Lattice parameter b, lattice parameter a, formation energy and density for a set of crystals of space group Immm that contain carbon

For 18 crystals of space group Immm that contain carbon, the lattice parameter b, lattice parameter a, formation energy and density were calculated with PBEsol using Quantum ESPRESSO and are given below.

| crystal | b (Å) | a (Å) | formation energy (eV/atom) | density (g/cm³) |
|---|---|---|---|---|
| Hf2TaC3 | 4.543 | 3.21 | −0.943 | 13.5 |
| Ta2NbC3 | 4.444 | 3.14 | −0.682 | 12.4 |
| Ta2CrC3 | 4.368 | 3.10 | −0.404 | 12.1 |
| Ta2VC3 | 4.362 | 3.08 | −0.597 | 12.1 |
| TiTa2C3 | 4.397 | 3.11 | −0.820 | 11.6 |
| Hf4TiC5 | 4.558 | 3.22 | −0.967 | 11.6 |
| Ta3V2C5 | 4.344 | 3.06 | −0.578 | 11.5 |
| HfTa2V2C5 | 4.381 | 3.08 | −0.648 | 11.3 |
| ZrHf2C3 | 4.630 | 3.27 | −0.990 | 10.8 |
| Hf2TiC3 | 4.524 | 3.19 | −0.940 | 10.6 |
| Zr2Hf3C5 | 4.630 | 3.28 | −0.985 | 10.4 |
| HfNb2CN2 | 4.465 | 3.15 | −1.255 | 10.2 |
| TaNb2C3 | 4.446 | 3.14 | −0.662 | 10.1 |
| HfTi2C3 | 4.421 | 3.12 | −0.906 | 8.0 |
| Nb2VC3 | 4.366 | 3.07 | −0.549 | 7.3 |
| Zr3CN2 | 4.587 | 3.25 | −1.668 | 7.2 |
| TiNb2C3 | 4.402 | 3.11 | −0.770 | 7.0 |
| NbV2C3 | 4.261 | 3.00 | −0.511 | 6.7 |

- With 3.28 Å, the lattice parameter a of Zr2Hf3C5 is the largest in the table. That of NbV2C3, 3.00 Å, is the smallest.
- A larger lattice parameter b is in general accompanied by a larger lattice parameter a.
- One departure is seen for HfTa2V2C5, whose lattice parameter b of 4.381 Å is larger than the 4.368 Å of Ta2CrC3, while its lattice parameter a of 3.08 Å is smaller than the 3.10 Å of Ta2CrC3.
- A mean lattice parameter a of 3.27 Å is found for the 3 crystals that contain zirconium. The others average 3.12 Å.